This table collects calculated mean nearest-neighbour distance and density for 12 crystals that contain carbon. The calculations were carried out in the chgnet package with CHGNet 0.3.0+D3(BJ). The mean atomic mass is fixed by the formula, so it is not one of the calculated results.

| crystal | mean nearest-neighbour distance (Å) | density (g/cm³) | mean atomic mass (u) |
|---|---|---|---|
| SnC (P6_3mc) | 2.1837 | 6.73 | 65.4 |
| SiPbC2 (R3m) | 1.9782 | 7.79 | 64.8 |
| Na2PtC2 (P-3m1) | 1.9541 | 4.89 | 53.0 |
| Si7SnC8 (Cm) | 1.8874 | 3.94 | 25.7 |
| SiC (P6_3mc) | 1.8804 | 3.24 | 20.0 |
| LiC (Immm) | 1.7202 | 1.34 | 9.5 |
| GeC3O8 (C2) | 1.4115 | 3.67 | 19.7 |
| HC5SIO (P2_1/c) | 1.4013 | 2.84 | 26.2 |
| CuH4C5SN3 (P2_1) | 1.2288 | 2.27 | 14.4 |
| CO2 (P4_2/mnm) | 1.1747 | 1.55 | 14.7 |
| H4CN2O (Pnma) | 1.0871 | 1.57 | 7.5 |
| H4CN2O (P-42_1m) | 1.0842 | 1.41 | 7.5 |

The mean nearest-neighbour distance ranges from 1.0842 Å for H4CN2O (P-42_1m) up to 2.1837 Å for SnC. Broadly speaking, the mean nearest-neighbour distance and the mean atomic mass rise together, though there are some exceptions. SiC goes against this. Its mean nearest-neighbour distance is larger than that of HC5SIO (1.8804 Å against 1.4013 Å), yet its mean atomic mass is lower (20.0 u against 26.2 u). Likewise, LiC has a larger mean nearest-neighbour distance than CO2 (1.7202 Å and 1.1747 Å respectively), but the mean atomic mass of LiC is lower, with 9.5 u against 14.7 u.